## Results for crystals that contain tantalum: formation energy and c-axis product of resistivity and mean free path

Listed below are 7 crystals that contain tantalum together with their formation energy and c-axis product of resistivity and mean free path, as calculated with r2SCAN using the unnamed code.

```
crystal            formation energy (eV/atom)  c-axis product of resistivity and mean free path (×10⁻¹⁶ Ω m²)
TaAlCo2 (P4/mmm)                        -0.30                                                            9.09
Ta2Re3 (R-3m)                           -0.25                                                           10.16
Ta2Al3Co (R-3m)                         -0.42                                                           12.79
TaMo2CN2 (P3m1)                         -0.61                                                           20.64
Zr2Ta2CN (P3m1)                         -0.93                                                           24.82
Ta2Si (CdI2 type)                        0.00                                                           25.17
TiTa3Ru2 (P4/mmm)                       -0.32                                                           29.03
```

Knowing the c-axis product of resistivity and mean free path of a crystal in this table gives no clear indication of its formation energy. Although the c-axis product of resistivity and mean free path of Zr2Ta2CN (24.82 ×10⁻¹⁶ Ω m²) is close to that of Ta2Si (25.17 ×10⁻¹⁶ Ω m²), their formation energy differs clearly: -0.93 eV/atom against 0.00 eV/atom. The highest formation energy in the table belongs to Ta2Si (0.00 eV/atom), the lowest to Zr2Ta2CN (-0.93 eV/atom).